**Results for crystals that contain hafnium: density, volume per atom and formation energy**

For 9 crystals that contain hafnium, the density, volume per atom and formation energy were calculated in CP2K 2026.2 with optB88-vdW, and the table collects the results. Unlike the other columns, the mean atomic mass was fixed by the formula alone.

| crystal | structure | density (g/cm³) | volume per atom (Å³) | formation energy (eV/atom) | mean atomic mass (u) |
|---|---|---|---|---|---|
| ZrHfBr8 | P2 | 4.707 | 32.1 | −1.7942 | 91 |
| ZrHfBr4Cl4 | P2 | 4.079 | 29.8 | −1.9631 | 73 |
| HfSe2 | P6_3/mmc | 7.223 | 25.8 | −1.2415 | 112 |
| HfSnSe2S2 | Pm | 5.710 | 25.2 | −0.9741 | 87 |
| HfSnSe2S2 | P3m1 | 5.779 | 24.9 | −1.0073 | 87 |
| HfPt2TeSe5 | Cm | 8.106 | 24.8 | −0.6440 | 121 |
| ScHfVW2Mo | Cm | 11.494 | 17.8 | −0.0621 | 123 |
| Zr3HfN4 | Cmmm | 8.809 | 12.0 | −2.0803 | 64 |
| Hf3Ti2MoN6 | C2/m | 10.451 | 10.7 | −1.8229 | 68 |

Of all entries, the density was highest for ScHfVW2Mo (11.494 g/cm³) and lowest for ZrHfBr4Cl4 (4.079 g/cm³). Crystals with a larger volume per atom mostly had a lower density.

ZrHfBr8 and ZrHfBr4Cl4 went against this. ZrHfBr8 had the larger volume per atom, 32.1 Å³ against 29.8 Å³, but its density, 4.707 g/cm³, was higher than the 4.079 g/cm³ of ZrHfBr4Cl4. Although the volume per atom was larger for ZrHfBr8, its mean atomic mass of 91 u, against 73 u for ZrHfBr4Cl4, made it the denser of the two. The mean density was 5.865 g/cm³ for the 3 crystals that contain zirconium, against 8.127 g/cm³ for the rest.